Table of effective electron mass and band gap for crystals that contain strontium

Below are effective electron mass and band gap of 7 crystals that contain strontium. All values were calculated in GPAW with revPBE. All calculations used structures relaxed earlier with PBEsol.

| crystal | electron mass (mₑ) | band gap (eV) |
|---|---|---|
| BaSrZrPbO6 (F-43m) | 0.379 | 2.590 |
| Sr2ZrHfO6 (P4/mmm) | 0.514 | 3.557 |
| SrClF (P4/nmm) | 0.567 | 6.066 |
| Ba2SrTi3O9 (Cmmm) | 0.583 | 1.883 |
| BaSrTi2O6 (P4mm) | 0.604 | 1.914 |
| SrCaTi2O6 (P4mm) | 0.617 | 1.934 |
| Sr2ScNbO6 (Amm2) | 1.179 | 1.631 |

The largest effective electron mass belongs to Sr2ScNbO6, at 1.179 mₑ. The smallest effective electron mass belongs to BaSrZrPbO6, at 0.379 mₑ. On the whole, the effective electron mass is smaller where the band gap is larger. The trend does not hold for SrClF and BaSrZrPbO6. SrClF has the larger band gap, 6.066 eV against 2.590 eV, but its effective electron mass is larger, 0.567 mₑ against 0.379 mₑ.